The band gaps of 10 crystals that contain oxygen follow. They were calculated with FLEUR MaX-R8.1, using LDA. The geometries come from an earlier relaxation with PBE. Mean atomic mass comes from the chemical formula alone, not from the calculations.

| crystal | structure | band gap (eV) | mean atomic mass (u) |
|---|---|---|---|
| WO3 | ReO3 type | 0.5 | 58.0 |
| Ba2TiNbO6 | P4/mmm | 0.0 | 51.1 |
| GaIn3O6 | R3 | 1.0 | 51.0 |
| HfTiO4 | Pmmn | 2.2 | 48.4 |
| SrO2 | I4/mmm | 2.8 | 39.9 |
| MnO | R-3m | 0.7 | 35.5 |
| MgZn2O3 | Cmc2_1 | 1.3 | 33.8 |
| NaNbO3 | R3m | 2.4 | 32.8 |
| MgZnO2 | R3m | 1.6 | 30.4 |
| Li5TaO5 | C2/m | 3.6 | 26.9 |

The band gap is largest for Li5TaO5, 3.6 eV, and smallest for Ba2TiNbO6, 0.0 eV. As a rule, the band gap is smaller where the mean atomic mass is higher. The rule is not strict. Not every pair fits. For SrO2 the mean atomic mass is 39.9 u and the band gap is 2.8 eV. For MgZnO2 they are 30.4 u and 1.6 eV. The band gap of SrO2 is larger, although its mean atomic mass is higher. LDA tends to underestimate band gaps compared with measurement.